Films that contain titanium compared by ionisation energy, mean nearest-neighbour distance and electron affinity

We calculated the ionisation energy, mean nearest-neighbour distance and electron affinity of 9 films that contain titanium with PBEsol. The calculations used VASP. The table gives the results.

```
crystal         crystal structure    film  ionisation energy (eV)  mean nearest-neighbour distance (Å)  electron affinity (eV)
KTiSe2(11-20)                 R3m   7.5 Å                     2.3                                 2.64                     2.3
TiWO4(100)                 Pmn2_1   5.7 Å                     4.2                                 1.85                     3.9
MgTiO3(0001)                  R-3  18.5 Å                     5.9                                 1.89                     2.4
TiGeO4(100)                Pmn2_1   7.3 Å                     6.1                                 1.81                     4.5
Sr2TiSnO6(100)               I4/m   8.4 Å                     6.2                                 2.04                     3.8
ZrTiO4(001)                  C2/m  21.7 Å                     6.3                                 1.93                     3.7
TiMoN2O2(001)                C2/m  18.9 Å                     6.4                                 1.84                     5.1
TiO2(100)                P4_2/mnm   9.2 Å                     7.7                                 1.85                     5.3
HfTiO4(010)                    Pc   4.7 Å                     7.8                                 1.85                     4.0
```

The mean nearest-neighbour distance ranges from 1.81 Å for TiGeO4(100) to 2.64 Å for KTiSe2(11-20). Crystals with a larger mean nearest-neighbour distance tend to have a smaller electron affinity. An exception is Sr2TiSnO6(100). Its mean nearest-neighbour distance of 2.04 Å is larger than the 1.89 Å of MgTiO3(0001). Its electron affinity of 3.8 eV is larger than the 2.4 eV of MgTiO3(0001). TiO2(100) and TiGeO4(100) form another counterexample. The mean nearest-neighbour distance of TiO2(100) is larger (1.85 Å against 1.81 Å), while its electron affinity is larger (5.3 eV against 4.5 eV).